Below are 14 crystals of three elements with their density and volume per atom, as calculated in the unnamed plane-wave code with r2SCAN+rVV10. The mean atomic mass in the table comes straight from the formula, not from the calculations.

| crystal | structure | density (g/cm³) | mean atomic mass (u) | volume per atom (Å³) |
|---|---|---|---|---|
| Ti2SiN4 | C2/m | 4.3 | 26 | 10.02 |
| BaTeH6 | R-3 | 4.1 | 34 | 13.88 |
| KScS2 | P4/nmm | 2.7 | 37 | 23.03 |
| KScS2 | P4/mmm | 2.8 | 37 | 21.98 |
| K2AuH3 | P-3m1 | 4.6 | 46 | 16.71 |
| YCuCl4 | I-4 | 3.7 | 49 | 21.89 |
| ZrSn2O4 | I-4 | 4.3 | 56 | 21.52 |
| NaScSe2 | P4/mmm | 4.4 | 56 | 21.48 |
| Cs2RbCl3 | R-3m | 3.1 | 76 | 40.29 |
| AuSbCl4 | P4/mmm | 4.3 | 77 | 29.39 |
| Nb2SnAs4 | P-42m | 5.6 | 86 | 25.54 |
| NaHgBr3 | cubic perovskite | 4.6 | 93 | 33.17 |
| LaTlS2 | P4/mmm | 6.3 | 102 | 26.70 |
| ZnHg2Te3 | P6/mmm | 7.3 | 142 | 32.22 |

There is a rough trend that the mean atomic mass is higher where the density is higher. Ti2SiN4 and Cs2RbCl3 do not follow this. The density of Ti2SiN4 is higher (4.3 g/cm³ versus 3.1 g/cm³), but its mean atomic mass of 26 u is lower than the 76 u of Cs2RbCl3. Cs2RbCl3 has the heavier atoms, yet it is still the less dense crystal. That comes down to volume: each atom in Cs2RbCl3 takes up 40.29 Å³, while in Ti2SiN4 it takes up 10.02 Å³. Of all crystals in the table, ZnHg2Te3 has the highest density (7.3 g/cm³) and KScS2 (P4/nmm) the lowest density (2.7 g/cm³). The 3 crystals that contain scandium have a mean density of 3.3 g/cm³, the others one of 4.7 g/cm³.